## Table of volume per atom, shear modulus and Poisson's ratio for crystals of space group Cmcm

Values of volume per atom, shear modulus and Poisson's ratio are given for 10 crystals of space group Cmcm. All were calculated with MACE-MPA-0 in MACE.

\begin{tabular}{lrrr}
\hline
crystal & volume per atom (Å³) & shear modulus (GPa) & Poisson's ratio \\
\hline
ThPt & 24.58 & 21.60 & 0.412 \\
YRe2GeC & 16.21 & 45.50 & 0.372 \\
CaCoSO & 16.25 & 26.74 & 0.343 \\
Al3SbAs2 & 20.02 & 28.97 & 0.322 \\
K2AgBi & 36.64 & 9.06 & 0.291 \\
Al2SiO5 & 9.48 & 118.56 & 0.273 \\
BaZr2SnO6 & 15.36 & 72.73 & 0.265 \\
BaMgSO & 20.98 & 30.31 & 0.264 \\
Si & 21.72 & 41.20 & 0.261 \\
MgTeO4 & 13.76 & 33.93 & 0.236 \\
\hline
\end{tabular}

K2AgBi has the lowest shear modulus in the table, at 9.06 GPa. The highest shear modulus, 118.56 GPa, is found for Al2SiO5. A higher shear modulus mostly goes with a smaller volume per atom in this set. Against the trend, Si, although its shear modulus (41.20 GPa) is higher than that of CaCoSO (26.74 GPa), has a volume per atom of 21.72 Å³, which is larger than the 16.25 Å³ of CaCoSO.